### Computed minimum optical phonon frequency, formation energy and mean nearest-neighbour distance for crystals of space group I-42m that contain phosphorus

We report here the minimum optical phonon frequency, formation energy and mean nearest-neighbour distance of 12 crystals of space group I-42m that contain phosphorus, as calculated at the MACE-MPA-0 level in MACE 0.3.16. The mean atomic mass is not a calculated quantity but follows directly from the chemical formula.

```
crystal,min. optical phonon at Γ (cm⁻¹),formation energy (eV/atom),mean nearest-neighbour distance (Å),mean atomic mass (u)
KLi2PS4,77.3,-0.9771,2.315,26.5
NiP4C3,138.2,0.3476,1.919,27.3
KNa2PS4,66.7,-0.9339,2.411,30.5
NiSi3P4,111.6,-0.2661,2.197,33.4
Al4AsP3,130.6,-0.5964,2.389,34.5
Cu2PS4,88.3,-0.2602,2.133,40.9
Al4As3P,110.8,-0.5228,2.420,45.5
KAg2PS4,20.7,-0.4915,2.341,51.8
In2CdGeP4,62.2,-0.1616,2.447,67.3
In4As3P,60.1,-0.2472,2.622,89.4
Cu3PTe4,54.5,-0.0364,2.568,91.5
NiPb3P4,41.5,0.1155,2.393,100.5
```

In general, the mean atomic mass tends to be lower where the minimum optical phonon frequency is higher. The comparison of Al4AsP3 with KLi2PS4 runs counter to this trend. Although Al4AsP3 has the higher minimum optical phonon frequency of the two (130.6 cm⁻¹ against 77.3 cm⁻¹), its mean atomic mass is higher (34.5 u against 26.5 u). A further exception is Al4As3P: its minimum optical phonon frequency of 110.8 cm⁻¹ is higher than that of KNa2PS4 (66.7 cm⁻¹), yet its mean atomic mass, 45.5 u, is higher than the 30.5 u found for KNa2PS4. The highest minimum optical phonon frequency in the table is that of NiP4C3 (138.2 cm⁻¹), and the lowest is that of KAg2PS4 (20.7 cm⁻¹).